For 9 films that contain lead, the minimum direct gap, ionisation energy and electron affinity were calculated with LDA using Quantum ESPRESSO, and the results are collected below. All calculations used structures relaxed beforehand with PBEsol.

| crystal | crystal structure | film | minimum direct gap (eV) | ionisation energy (eV) | electron affinity (eV) |
|---|---|---|---|---|---|
| PbF2(111) | fluorite | 10.2 Å | 4.19 | 6.9 | 2.8 |
| ZnPbS2(010) | Cm | 3.7 Å | 2.44 | 5.8 | 3.3 |
| BaSn2PbS4(010) | – | 12 Å, Pb at the surface | 1.73 | 5.2 | 3.5 |
| PbS(001) | rock salt | 14.8 Å | 0.65 | 4.5 | 3.9 |
| Pb2TeS(11-20) | R-3m | 8.7 Å | 1.09 | 4.9 | 3.9 |
| PbTe(110) | rock salt | 9.1 Å | 0.88 | 4.9 | 4.2 |
| Sn2PbTe3(001) | – | 10 Å, Sn at the surface | 0.30 | 4.5 | 4.3 |
| CdPbTe2(11-20) | R-3m | 8.8 Å | 0.96 | 4.9 | 4.5 |
| RuPbO4(100) | P-42_1m | 4.7 Å | 0.27 | 5.7 | 5.5 |

The largest electron affinity in the table belongs to RuPbO4(100) (5.5 eV), the smallest electron affinity to PbF2(111) (2.8 eV). A larger minimum direct gap mostly goes with a smaller electron affinity, though not in every case. Exceptions exist. One is CdPbTe2(11-20), whose minimum direct gap of 0.96 eV is larger than the 0.65 eV of PbS(001), while its electron affinity of 4.5 eV is larger than the 3.9 eV of PbS(001).